Calculations with PBEsol in ABINIT 10.8.3 give the band gap and formation energy of the 8 crystals of space group P3m1 listed below.

```
crystal     band gap (eV)  formation energy (eV/atom)
Al6As5P               1.3                       -0.46
Ga6As5P               0.6                       -0.32
HgPb2Te2Se            0.6                       -0.16
Al3SbAsP              0.4                       -0.32
In4AsP3               0.3                       -0.19
HfNbMo2C2             0.0                       -0.43
ZrTiAs2               0.0                       -1.10
In6As5P               0.0                       -0.19
```

The band gap does not follow the formation energy in any clear way within this set. In the series Al6As5P 1.3 eV, Ga6As5P 0.6 eV, In6As5P 0.0 eV, only one element changes, moving down its group, and each step lowers the band gap.